### Calculated ionisation energy and band gap of films that contain nitrogen

The table lists the ionisation energy and band gap of 7 films that contain nitrogen, calculated with r2SCAN+D3(BJ) in GPAW. Structure relaxation was done separately, with PBE, before these calculations.

| crystal | crystal structure | film | ionisation energy (eV) | band gap (eV) |
|---|---|---|---|---|
| GaN(001) | rock salt | 10.7 Å | 4.887 | 0.149 |
| Al5In2N7(0001) | – | 15 Å, In at the surface | 2.566 | 0.409 |
| InN(11-20) | wurtzite | 9.0 Å | 5.495 | 0.557 |
| Al2GaP2N(100) | I-4m2 | 7.3 Å | 5.200 | 1.262 |
| GaAlN2(11-20) | P3m1 | 9.5 Å | 6.057 | 2.721 |
| SiGeN2O(100) | P2_1 | 9.7 Å | 7.019 | 3.317 |
| AlN(0001) | – | 15 Å, Al at the surface | 5.404 | 3.783 |

SiGeN2O(100) marks the upper end of the ionisation energy range with 7.019 eV, and Al5In2N7(0001) the lower end with 2.566 eV. Where the ionisation energy is higher, the band gap is usually larger too. GaAlN2(11-20) and AlN(0001) do not follow this: GaAlN2(11-20) has the higher ionisation energy (6.057 eV against 5.404 eV), but its band gap is smaller (2.721 eV against 3.783 eV). A similar ionisation energy does not imply a similar band gap: InN(11-20) has 5.495 eV and 0.557 eV, AlN(0001) has 5.404 eV and 3.783 eV.